In this example we computed the elastic constant C12 and density of 14 crystals of space group P3m1. Every calculation used PBE and was run in the unnamed plane-wave code.

```
crystal      C12 (GPa)  density (g/cm³)
Mg2Cd2TeSe3      33.76            4.405
Ga2CO           127.94            5.432
Si3PbC4          84.35            5.717
ScGa5N6         106.16            5.403
Al3GaIn2P6       48.57            3.462
Sc3Ga5N8        103.55            4.816
AlBAsN           69.51            4.177
Cd3Te2Se         28.05            5.464
CdHg2Te3         26.04            6.772
CsYWMoO8         25.53            3.852
Zn2Cd2SeS3       41.50            4.619
GaIn2SbAs2       30.28            5.300
Al3GaIn2N6      102.80            5.120
Al2SbP           39.24            3.406
```

The density was highest for CdHg2Te3 at 6.772 g/cm³ and lowest for Al2SbP at 3.406 g/cm³. In this set of crystals, the elastic constant C12 told us little about the density. We saw no clear pattern between them. It was also useful to average by group. For the 4 crystals that contain aluminium, the mean density came to 4.041 g/cm³, compared with 5.178 g/cm³ for the remaining crystals.